**Effective hole mass and mean nearest-neighbour distance of crystals of 5 elements**

These 7 crystals of 5 elements are listed with their effective hole mass and mean nearest-neighbour distance, which we calculated with PBEsol+D3 in SIESTA 5.4.2. The mean atomic mass column comes from the formula alone, not from the calculations.

| crystal | structure | hole mass (mₑ) | mean atomic mass (u) | mean nearest-neighbour distance (Å) |
|---|---|---|---|---|
| GaAg2BTeSe3 | P1 | 0.2 | 82.60 | 2.2799 |
| AlIn4SbAs2P2 | C2 | 0.1 | 81.98 | 2.5110 |
| AlIn4SbAsP3 | P1 | 0.1 | 77.59 | 2.4995 |
| Al2In4SbAs3P2 | P1 | 0.1 | 76.81 | 2.4868 |
| CsKAgSbCl6 | F-43m | 0.3 | 61.43 | 2.8103 |
| Ca2MgZnI2N2 | Cmm2 | 1.9 | 56.46 | 2.2666 |
| La2B4BrClO8 | P1 | 2.0 | 35.28 | 1.6719 |

Effective hole mass and mean atomic mass roughly move against each other: where the effective hole mass is larger, the mean atomic mass is mostly lower. GaAg2BTeSe3 breaks this: its effective hole mass is larger than that of AlIn4SbAsP3, 0.2 mₑ against 0.1 mₑ, yet its mean atomic mass is higher, 82.60 u against 77.59 u. The mean effective hole mass is 0.1 mₑ for the 4 crystals that contain antimony and 1.4 mₑ for all the others.

These results do not settle whether every crystal here can be made. Some of them are only known on paper.